Calculated shear modulus and formation energy of crystals of three elements

This table contains calculated shear modulus and formation energy for 14 crystals of three elements. Method: r2SCAN. Code: VASP.

```
crystal	structure	shear modulus (GPa)	formation energy (eV/atom)
KTlI2	P-3m1	6	-1.3303
AlAuTe2	I-42d	21	-0.3522
CdGeP2	I-42d	39	-0.1621
Ti2N2O	I4/mmm	46	-2.2132
Al3InP4	P-43m	47	-0.6423
ScInN2	P-4m2	48	-0.9900
ScMn3S4	Pm-3m	51	-1.3301
GaAlP2	P3m1	54	-0.6243
GaCuO2	R-3m	65	-1.5360
ScNbO4	P2/c	69	-3.4116
Zr3HfO8	I-42m	70	-3.8014
GaInN2	P3m1	73	-0.3205
RuWO4	Cmmm	105	-1.7021
B2PN	P3m1	197	-0.3173
```

The shear modulus is highest for B2PN and lowest for KTlI2, at 197 GPa and 6 GPa respectively. No clear relation between formation energy and shear modulus appears in this table.